## Table of band gap, lattice parameter a, formation energy and density for crystals of space group I-42d

The table lists the band gap, lattice parameter a, formation energy and density of 7 crystals of space group I-42d, calculated with optB88-vdW in SIESTA 5.4.2.

```
crystal  band gap (eV)  a (Å)  formation energy (eV/atom)  density (g/cm³)
Ge2SnN4           0.73  7.164                     -0.0152             5.90
GeSnP2            0.00  6.780                      0.1481             4.35
SiSnP2            0.00  6.697                      0.0114             3.82
CdGeP2            0.41  5.843                     -0.0841             4.34
Al2GeSe           1.25  5.822                     -0.4879             3.42
ZnSiP2            1.44  5.456                     -0.3093             3.27
CuSiP2            0.00  5.352                     -0.0902             3.43
```

Of the crystals in the table, GeSnP2 had the highest formation energy (0.1481 eV/atom) and Al2GeSe the lowest formation energy (-0.4879 eV/atom). The density tended to be higher where the formation energy was higher, with some exceptions.

An exception was GeSnP2, whose formation energy of 0.1481 eV/atom exceeded the -0.0152 eV/atom of Ge2SnN4, while its density of 4.35 g/cm³ was lower than the 5.90 g/cm³ of Ge2SnN4. Grouping the crystals showed that the 3 that contain tin had an average formation energy of 0.0481 eV/atom, while the remaining ones had an average of -0.2429 eV/atom.